**Surface energy and mean nearest-neighbour distance for a set of films with (100) faces**

For each of 10 films with (100) faces, surface energy and mean nearest-neighbour distance are given. These were obtained with PET-MAD-S 1.6, run in UPET.

| crystal | crystal structure | film | surface energy (J/m²) | mean nearest-neighbour distance (Å) |
|---|---|---|---|---|
| Ga3Sb2As(100) | Imm2 | 8.4 Å | 0.57 | 2.512 |
| OsB2(100) | Pmmn | 4.3 Å | 2.83 | 1.867 |
| Zn2GaPN4(100) | I-4 | 11.1 Å | 2.89 | 1.764 |
| Ta2Ga3(100) | P4/m | 15.8 Å | 1.98 | 2.654 |
| Ta2AsP(100) | Imm2 | 6.7 Å | 2.54 | 2.476 |
| Pb5Te4Se(100) | C2/m | 6.6 Å | 0.40 | 2.960 |
| InPd2As(100) | Pmn2_1 | 5.3 Å | 1.08 | 2.529 |
| ZnHg2Te2Se(100) | Imm2 | 8.8 Å | 0.21 | 2.623 |
| YB4(100) | P4/mbm | 3.5 Å | 2.18 | 1.819 |
| Cs2IF(100) | P4/mbm | 17.4 Å | 0.15 | 3.119 |

Zn2GaPN4(100) has the highest surface energy in the table, at 2.89 J/m². Cs2IF(100) has the lowest, at 0.15 J/m². A larger mean nearest-neighbour distance mostly goes with a lower surface energy here. Against this trend, the surface energy of Ta2Ga3(100) (1.98 J/m²) is higher than that of Ga3Sb2As(100) (0.57 J/m²), even though the mean nearest-neighbour distance of Ta2Ga3(100) (2.654 Å) is larger than that of Ga3Sb2As(100) (2.512 Å). With almost equal mean nearest-neighbour distance, 2.654 Å for Ta2Ga3(100) and 2.623 Å for ZnHg2Te2Se(100), the two still differ clearly in surface energy (1.98 J/m² and 0.21 J/m²).